GPAW 26.7.0 calculations at the LDA level were carried out for 6 crystals with the bcc structure, and the resulting longitudinal speed of sound, density, lattice parameter a and Poisson's ratio are tabulated below.

```
crystal,longitudinal speed of sound (km/s),density (g/cm³),a (Å),Poisson's ratio
V,6.093,6.71,2.9319,0.4280
Ta,4.249,17.47,3.2520,0.3508
Cr,7.766,7.95,2.7899,0.3055
Mo,6.624,10.63,3.1061,0.3023
Fe,6.872,8.85,2.7572,0.2979
W,5.258,19.88,3.1309,0.2941
```

Crystals with a larger lattice parameter a tend to have a higher density as well. This tendency is not followed by V and Fe. Although V has the larger lattice parameter a (2.9319 Å against 2.7572 Å), its density is lower (6.71 g/cm³ against 8.85 g/cm³). The highest density in the table is found for W (19.88 g/cm³), the lowest for V (6.71 g/cm³).